This page gathers mean nearest-neighbour distance, lattice parameter b and lattice parameter c for 8 crystals of space group Cmm2 that contain nitrogen. None of these numbers are measured. They come from PET-MAD-S 1.6+D3(BJ) calculations run in UPET 0.3.1.

| crystal | mean nearest-neighbour distance (Å) | b (Å) | c (Å) |
|---|---|---|---|
| Y3Sc5N8 | 2.2649 | 9.2878 | 6.5626 |
| AlB7N8 | 1.4671 | 13.3597 | 4.4658 |
| Sc5Al2InN8 | 2.1473 | 8.8804 | 6.2001 |
| InB7N8 | 1.4875 | 12.8479 | 4.5604 |
| Y3Al5N8 | 2.0736 | 9.0034 | 6.2091 |
| Sc5In3N8 | 2.2371 | 9.0870 | 6.3961 |
| Sc5Al3N8 | 2.0966 | 8.7102 | 6.0897 |
| Y3In5N8 | 2.3226 | 9.5538 | 6.6027 |

Crystals with a larger lattice parameter c tend to have a larger mean nearest-neighbour distance as well, though not in every case. Compare Y3Al5N8 with Sc5Al2InN8: Y3Al5N8 has a larger lattice parameter c (6.2091 Å versus 6.2001 Å), and still its mean nearest-neighbour distance of 2.0736 Å is smaller than the 2.1473 Å of Sc5Al2InN8. The largest mean nearest-neighbour distance in the table belongs to Y3In5N8 (2.3226 Å). The smallest mean nearest-neighbour distance belongs to AlB7N8 (1.4671 Å).